The table below lists the mean nearest-neighbour distance and isotopically pure lattice thermal conductivity at 300 K of 19 crystals that contain phosphorus, calculated with PBEsol in GPAW 26.7.0.

| crystal | structure | mean nearest-neighbour distance (Å) | lattice thermal conductivity at 300 K, single isotopes (W/(m K)) |
|---|---|---|---|
| LiZnP | half-Heusler | 2.46 | 11 |
| AlB3P4 | P-43m | 2.05 | 94 |
| AlPS4 | I-4 | 2.10 | 6 |
| BaMg2P2 | P-3m1 | 2.75 | 6 |
| CaBe2P2 | P-3m1 | 2.36 | 25 |
| Ba2PI | R-3m | 3.29 | 2 |
| Al3As2P | I-4m2 | 2.42 | 43 |
| B3SbP2 | Imm2 | 1.99 | 157 |
| Ca3PCl3 | Pm-3m | 2.81 | 4 |
| BaCd2P2 | P-3m1 | 2.75 | 5 |
| AlInP2 | P-4m2 | 2.42 | 35 |
| Al2SbP | P-4m2 | 2.47 | 34 |
| B3SbAsP | Imm2 | 2.06 | 223 |
| B6P | R-3m | 1.76 | 225 |
| BP | wurtzite | 1.95 | 475 |
| SrZn2P2 | P-3m1 | 2.55 | 9 |
| Li3P | P6_3/mmc | 2.48 | 3 |
| Al3As2P | P3m1 | 2.41 | 47 |
| AlBPN | P3m1 | 1.77 | 198 |

Of all crystals listed, BP shows the highest isotopically pure lattice thermal conductivity at 300 K (475 W/(m K)). At the other end of the range stands Ba2PI, with 2 W/(m K). Ordering the crystals by mean nearest-neighbour distance shows that the isotopically pure lattice thermal conductivity at 300 K mostly runs the other way. Those with a larger mean nearest-neighbour distance usually have a lower isotopically pure lattice thermal conductivity at 300 K. Against this tendency, Al2SbP has a larger mean nearest-neighbour distance than AlPS4 (2.47 Å and 2.10 Å) but a higher isotopically pure lattice thermal conductivity at 300 K (34 W/(m K) and 6 W/(m K)). Although the mean nearest-neighbour distance of AlPS4 (2.10 Å) is close to that of B3SbAsP (2.06 Å), the two differ clearly in isotopically pure lattice thermal conductivity at 300 K, with 6 W/(m K) against 223 W/(m K).